## Results for crystals that contain germanium: band gap and effective hole mass

The following table gives calculated values for 13 crystals that contain germanium: the band gap and effective hole mass, obtained with r2SCAN+D3(BJ) in VASP. The crystal structures were relaxed beforehand with PBEsol.

| crystal | band gap (eV) | hole mass (mₑ) |
|---|---|---|
| Mg2SiGeO6 (R3) | 5.47 | 2.241 |
| Li4GeO4 (Cmcm) | 4.96 | 1.971 |
| Mg2GeSnO6 (R3) | 3.90 | 1.905 |
| SiGeSn2O8 (Cmm2) | 2.15 | 1.514 |
| SiGe2SnO8 (Imm2) | 2.50 | 1.346 |
| Si2GeSnO8 (Immm) | 3.23 | 1.341 |
| GeO2 (rutile) | 2.28 | 1.304 |
| SiGe4SnN8 (C2/m) | 1.96 | 0.778 |
| SiGeP2O (Cc) | 1.35 | 0.668 |
| SiGeAs2O (Cc) | 1.02 | 0.524 |
| Ge2Se3S (C2) | 1.83 | 0.480 |
| Ge5PbC6 (P3m1) | 1.19 | 0.460 |
| CsGeBr3 (R3m) | 0.69 | 0.064 |

With 2.241 mₑ, the effective hole mass of Mg2SiGeO6 is the largest in the table. The effective hole mass of CsGeBr3, 0.064 mₑ, is the smallest. On the whole, the effective hole mass and the band gap rise together: where the effective hole mass is larger, the band gap is mostly larger too. Not every pair follows the tendency. SiGeSn2O8 has the larger effective hole mass (1.514 mₑ, compared with 1.341 mₑ for Si2GeSnO8), yet its band gap is smaller (2.15 eV, compared with 3.23 eV). Averaged over the 9 crystals that contain oxygen, the effective hole mass comes to 1.424 mₑ, compared with 0.446 mₑ for the rest.